Films that contain scandium: calculated band gap, ionisation energy and electron affinity

This table lists 10 films that contain scandium together with their band gap, ionisation energy and electron affinity, each computed with LDA as implemented in CP2K 2026.2. The calculations employ structures relaxed in advance with PBEsol.

| crystal | crystal structure | film | band gap (eV) | ionisation energy (eV) | electron affinity (eV) |
|---|---|---|---|---|---|
| Y2ScAlO6(11-20) | P-6m2 | 5.3 Å | 2.921 | 5.2 | 2.24 |
| Sc2Al3InN6(10-10) | P31m | 14.8 Å | 2.115 | 4.5 | 2.39 |
| Sc2AlN3(001) | Immm | 9.2 Å | 0.801 | 3.6 | 2.83 |
| ScAlCu2O4(010) | C2/m | 6.1 Å | 1.970 | 4.9 | 2.93 |
| La2ScInO6(010) | P2_1/c | 11.3 Å | 2.669 | 5.8 | 3.15 |
| Sc3AlInN5(110) | I4mm | 8.9 Å | 0.808 | 4.2 | 3.39 |
| Sc2Ni2SnTe(11-20) | R3m | 4.3 Å | 0.247 | 3.9 | 3.70 |
| Sc3In2N5(110) | I4/mmm | 9.1 Å | 0.749 | 4.5 | 3.77 |
| Sc2Al2InN5(100) | C2/m | 17.6 Å | 0.424 | 4.2 | 3.82 |
| ScGaN2(10-10) | R-3m | 3.6 Å | 0.938 | 4.8 | 3.86 |

The ionisation energy is highest for La2ScInO6(010), at 5.8 eV, and lowest for Sc2AlN3(001), at 3.6 eV. On the whole, the data show a positive tendency, with a higher ionisation energy mostly found alongside a larger band gap.

Comparing Sc2AlN3(001) with Sc2Al2InN5(100) illustrates a departure from the trend. With a band gap of 0.801 eV against 0.424 eV, Sc2AlN3(001) might be expected to follow the pattern, yet its ionisation energy of 3.6 eV is lower than the 4.2 eV found for Sc2Al2InN5(100). The tendency is broken too by Sc3AlInN5(110) relative to Sc3In2N5(110): despite the larger band gap of Sc3AlInN5(110) (0.808 eV, against 0.749 eV for Sc3In2N5(110)), the ionisation energy of Sc3AlInN5(110) (4.2 eV) is lower than that of Sc3In2N5(110) (4.5 eV). Among the 3 crystals that contain oxygen, the mean ionisation energy is 5.3 eV. The remaining crystals have a mean of 4.2 eV.